Below are density and volume per atom for 9 crystals that contain ytterbium. The values were computed with SevenNet-0, using SevenNet. Mean atomic mass: from the formula, not from the calculations.

| crystal | density (g/cm³) | mean atomic mass (u) | volume per atom (Å³) |
|---|---|---|---|
| YbPt5 (P6/mmm) | 17.30 | 191.41 | 18.4 |
| YbTe (rock salt) | 7.83 | 150.32 | 31.9 |
| YbSe (rock salt) | 8.08 | 126.01 | 25.9 |
| YbWSnO6 (P4mm) | 7.59 | 63.51 | 13.9 |
| YbYAl2O6 (P-3m1) | 5.66 | 41.19 | 12.1 |
| LiYbRhSb (F-43m) | 9.27 | 101.17 | 18.1 |
| YbPd5 (P6/mmm) | 10.70 | 117.53 | 18.2 |
| YbPd4Pt (Cmmm) | 12.06 | 132.30 | 18.2 |
| YbNi2Ge2 (I4/mmm) | 8.91 | 87.14 | 16.2 |

Crystals with a higher density mostly have a higher mean atomic mass as well. Against the tendency: density 9.27 g/cm³ for LiYbRhSb and 7.83 g/cm³ for YbTe, mean atomic mass 101.17 u and 150.32 u. The mean atomic mass of LiYbRhSb is thus lower despite its higher density. Larger volume per atom makes YbTe less dense than LiYbRhSb: 31.9 Å³ against 18.1 Å³. This outweighs the heavier atoms of YbTe, since density is mean atomic mass over volume per atom. The highest density belongs to YbPt5, at 17.30 g/cm³. The lowest belongs to YbYAl2O6, at 5.66 g/cm³.